## Results for crystals that contain tin: elastic constant C33, shear modulus and formation energy

Calculations with optB88-vdW, carried out in CP2K 2026.2, provide the elastic constant C33, shear modulus and formation energy of the 9 crystals that contain tin listed below.

```
crystal             C33 (GPa)  shear modulus (GPa)  formation energy (eV/atom)
GeSn2Te2Se (P-3m1)         68                 29.7                     -0.2933
WSnSe2S2 (P3m1)            39                 23.6                     -0.3386
SnS2 (CdI2 type)           33                 22.3                     -0.4816
SnPbTeS (P4/mmm)          113                 26.1                     -0.4196
SnSeS (P3m1)               30                 19.1                     -0.3723
PtSnS4 (P-3m1)             32                 27.1                     -0.5008
GeSnN2 (R-3m)             212                 70.8                      0.5139
SnBiSbTe4 (R3m)            38                 19.6                     -0.2260
Sn3Se5S (P3m1)             28                 17.7                     -0.3193
```

The data indicate that elastic constant C33 and shear modulus tend to increase together. A higher elastic constant C33 is mostly accompanied by a higher shear modulus. The tendency is not followed by WSnSe2S2 and PtSnS4. Here WSnSe2S2 has the higher elastic constant C33, 39 GPa compared with 32 GPa, while its shear modulus of 23.6 GPa is lower than the value of 27.1 GPa for PtSnS4.